Elastic constant C11, elastic constant C13, band gap and Poisson's ratio in a set of crystals that contain antimony

This section reports calculated values of the elastic constant C11, elastic constant C13, band gap and Poisson's ratio for 10 crystals that contain antimony. All calculations were carried out in VASP at the r2SCAN level.

| crystal | structure | C11 (GPa) | C13 (GPa) | band gap (eV) | Poisson's ratio |
|---|---|---|---|---|---|
| Al2GaInSb4 | P-4m2 | 97 | 39.1 | 0.8 | 0.2648 |
| AlInSbP | R3m | 111 | 31.6 | 0.5 | 0.2704 |
| Al3BiSbAs | P3m1 | 105 | 28.4 | 0.3 | 0.2556 |
| AlTlSb2 | P-4m2 | 81 | 33.3 | 0.0 | 0.2764 |
| CuSbN2 | I-42d | 164 | 123.9 | 0.0 | 0.3637 |
| In3SbAs2 | I-4m2 | 92 | 40.4 | 0.0 | 0.2900 |
| CsHgSb | P6_3/mmc | 56 | 8.4 | 0.0 | 0.2653 |
| Ga3SbAs2 | P3m1 | 123 | 29.8 | 0.0 | 0.2375 |
| InBSbN | P3m1 | 179 | 36.0 | 0.0 | 0.2809 |
| AlBSbN | P3m1 | 260 | 38.5 | 0.0 | 0.3076 |

Among the entries, CuSbN2 has the highest Poisson's ratio, at 0.3637, and Ga3SbAs2 has the lowest Poisson's ratio, at 0.2375. In general, the Poisson's ratio is higher where the elastic constant C13 is higher. A counterexample is provided by Al2GaInSb4 and AlTlSb2. The former has the higher elastic constant C13, 39.1 GPa as opposed to 33.3 GPa, but the lower Poisson's ratio, 0.2648 as opposed to 0.2764.